### Worked example: formation energy, volume per atom and density of states near the Fermi level of crystals of two elements

This exercise uses 7 crystals of two elements. Their formation energy, volume per atom and density of states near the Fermi level come from calculations with r2SCAN in VASP.

\begin{tabular}{lrrrr}
\hline
crystal & structure & formation energy (eV/atom) & volume per atom (Å³) & DOS within 0.2 eV of the Fermi level (states/eV per atom) \\
\hline
Ti2Nb & Cmcm & 0.087 & 17.6 & 1.2 \\
AuHg & NiAs type & -0.012 & 23.1 & 0.2 \\
GaSi & zinc blende & 0.324 & 21.9 & 0.6 \\
V3Au & Cu3Au type & 0.039 & 14.3 & 1.6 \\
Pd3Ir & C2/c & 0.084 & 14.7 & 1.4 \\
ScAl2 & P6/mmm & -0.503 & 18.3 & 0.4 \\
Sc2Ir & I4/mcm & -0.857 & 20.2 & 1.1 \\
\hline
\end{tabular}

The volume per atom ranges from 14.3 Å³ for V3Au to 23.1 Å³ for AuHg. The density of states near the Fermi level and the volume per atom mostly move in opposite ways. A crystal with a higher density of states near the Fermi level usually has a smaller volume per atom. The trend has exceptions. One is GaSi. Its density of states near the Fermi level is 0.6 states/eV per atom, above the 0.4 states/eV per atom of ScAl2. But its volume per atom, 21.9 Å³, is larger than the 18.3 Å³ of ScAl2.